# Worked example: mean nearest-neighbour distance and formation energy of crystals of space group P-6m2

Here we look at 11 crystals of space group P-6m2. Their mean nearest-neighbour distance and formation energy, given in the table, come from calculations with MACE-MPA-0 carried out in MACE 0.3.16.

| crystal | mean nearest-neighbour distance (Å) | formation energy (eV/atom) |
|---|---|---|
| Ca3VAs2C | 2.5870 | -0.238 |
| Mn2AsCl | 2.6145 | -0.278 |
| Fe2SiGe | 2.3949 | -0.231 |
| AlCu2BC2 | 2.0175 | 0.799 |
| Lu2GaInO6 | 2.0688 | -2.837 |
| TaW2MoP4 | 2.4472 | -0.579 |
| NiAg9 | 2.8512 | 0.076 |
| ThLuAl6 | 2.8387 | -0.378 |
| Nb4VN5 | 2.1955 | -1.015 |
| Sc2ZnPbO6 | 2.0623 | -2.244 |
| InCu4Ag | 2.5715 | 0.121 |

If we compare the mean nearest-neighbour distance with the formation energy, no clear pattern emerges from these crystals. The mean nearest-neighbour distance is largest for NiAg9, at 2.8512 Å, and smallest for AlCu2BC2, at 2.0175 Å.